The table lists 12 crystals of space group I4/m together with their band gaps, calculated with LDA in FLEUR. Before these calculations, the structures were relaxed with PBEsol. No calculation enters the mean atomic mass, which is given by the formula of each crystal.

```
crystal    mean atomic mass (u)  band gap (eV)
CoNi2Pt12                167.82            0.0
ScCd4                     98.92            0.0
CdSn4Se5                  98.21            0.0
HfRuPb2O6                 79.00            0.0
HfTiPb2O6                 73.68            2.1
Ba2CaWS6                  69.09            0.2
CrNi4                     57.35            0.0
Sr2HfSnO6                 56.84            4.1
Sr2ZrHfO6                 54.09            3.8
Sr2HfTiO6                 49.76            2.7
Sr2ZrSnO6                 48.12            4.0
Sr2TiSnO6                 43.78            3.0
```

- In the series Sr2TiSnO6 3.0 eV, Sr2ZrSnO6 4.0 eV, Sr2HfSnO6 4.1 eV, a single element is replaced by the next one down its group, and the band gap rises at each step.
- Crystals with a larger band gap tend to have a lower mean atomic mass.
- Of Sr2HfSnO6 and Sr2TiSnO6, it is Sr2HfSnO6 that has the larger band gap (4.1 eV, against 3.0 eV for Sr2TiSnO6). Its mean atomic mass, however, is higher: 56.84 u against 43.78 u.
- The 5 crystals that contain strontium have a mean band gap of 3.5 eV. For the remaining crystals the mean is 0.3 eV.

Measured band gaps are usually larger than those calculated with LDA.